Crystals of three elements, calculated minimum direct gaps

Calculated minimum direct gaps of 11 crystals of three elements (PBE+D3, GPAW 26.7.0). The structures used here were relaxed with LDA in advance. The formula alone gives the mean atomic mass. It is not a calculated result.

```
crystal   structure  minimum direct gap (eV)  mean atomic mass (u)
AlAgTe2       I-42d                     1.30                  97.5
Al2AsP        P-4m2                     1.44                  40.0
Al3AsP2        Imm2                     1.54                  36.3
MgZnSe2      P6_3mc                     1.81                  61.9
Zn3SeS2          Cc                     2.09                  56.5
Al2AsP         P3m1                     2.20                  40.0
Mg3SeS2       P-3m1                     3.10                  36.0
MgSnO3          R-3                     3.11                  38.2
Li5AgCl6       C2/m                     3.78                  29.6
LiSi2N3      Cmc2_1                     5.67                  17.5
MgSiO3          R-3                     6.51                  20.1
```

Of all entries, MgSiO3 has the largest minimum direct gap and AlAgTe2 the smallest minimum direct gap, at 6.51 eV and 1.30 eV. In most cases a crystal with a larger minimum direct gap has a lower mean atomic mass. The trend does not hold for Al2AsP (P3m1) and Al3AsP2. Al2AsP (P3m1) has the larger minimum direct gap, 2.20 eV against 1.54 eV, but its mean atomic mass is higher, 40.0 u against 36.3 u. The tendency fails for MgZnSe2 and Al2AsP (P-4m2) too: although the minimum direct gap of MgZnSe2 (1.81 eV) is larger than that of Al2AsP (P-4m2) (1.44 eV), its mean atomic mass (61.9 u) is higher than that of Al2AsP (P-4m2) (40.0 u).